### Calculated densities of states near the Fermi level for crystals that contain oxygen

The densities of states near the Fermi level given below for 13 crystals that contain oxygen come from calculations with LDA in VASP. Each structure was first relaxed with PBEsol, and these calculations started from the result. Unlike the other columns, the mean atomic mass comes straight from the chemical formula and was not calculated.

| crystal | structure | DOS within 0.2 eV of the Fermi level (states/eV per atom) | mean atomic mass (u) |
|---|---|---|---|
| Ca2FePbO6 | I4/m | 0.556 | 43.92 |
| KCuSbO3 | Imm2 | 0.196 | 45.40 |
| TiFe2BiO6 | R3 | 0.692 | 46.45 |
| La2AlRuO6 | P4/mmm | 0.352 | 50.19 |
| CaNb2PbO6 | P4mm | 0.306 | 52.91 |
| LaTaGe2O6 | P4/mmm | 0.305 | 56.11 |
| La2FeO4 | I4/mmm | 0.332 | 56.81 |
| TiAlBi2O6 | R-3 | 0.332 | 58.88 |
| RhIrO4 | Cmmm | 0.505 | 59.85 |
| Ba2FePbO6 | Fm-3m | 0.239 | 63.37 |
| ZrNbPb2O6 | P4/mmm | 0.358 | 69.45 |
| NbSnPb2O6 | P4/mmm | 0.364 | 72.20 |
| BaBiO3 | C2/m | 0.070 | 78.86 |

No consistent trend links the mean atomic mass to the density of states near the Fermi level in these data. TiFe2BiO6 stands out with the highest density of states near the Fermi level, 0.692 states/eV per atom, whereas the lowest value, 0.070 states/eV per atom, is found for BaBiO3.